**Minimum direct gap and effective electron mass computed for crystals that contain zirconium**

The table lists 8 crystals that contain zirconium with their minimum direct gap and effective electron mass. Every value comes from my PBE calculations in VASP. The crystal structures I started from were relaxed with PBEsol.

| crystal | minimum direct gap (eV) | electron mass (mₑ) |
|---|---|---|
| ZrSiO4 (P2) | 4.8 | 1.905 |
| ZrHfO4 (I-4m2) | 4.3 | 0.644 |
| SrZrO3 (Pnma) | 3.8 | 0.682 |
| ZrTiO4 (P2_1/m) | 3.4 | 1.281 |
| ZrAl2PbO6 (P4/mmm) | 2.7 | 0.709 |
| Zr2Pb3O7 (I4/mmm) | 2.1 | 0.411 |
| ZrPbSeO2 (P4/mmm) | 1.1 | 0.136 |
| Ba3SrZr2Pb2O12 (I4mm) | 0.7 | 0.219 |

Where the effective electron mass is larger, the minimum direct gap is mostly larger as well. I'd point out ZrTiO4 and ZrHfO4 as a counterexample. ZrTiO4 has an effective electron mass of 1.281 mₑ and ZrHfO4 one of 0.644 mₑ, while their minimum direct gaps are 3.4 eV and 4.3 eV, so the minimum direct gap of ZrTiO4 is smaller. Split by whether they contain lead, the crystals give mean minimum direct gaps of 1.7 eV (those 4) and 4.1 eV (the rest). Of all the crystals here, ZrSiO4 has the largest minimum direct gap, 4.8 eV, and Ba3SrZr2Pb2O12 the smallest minimum direct gap, 0.7 eV.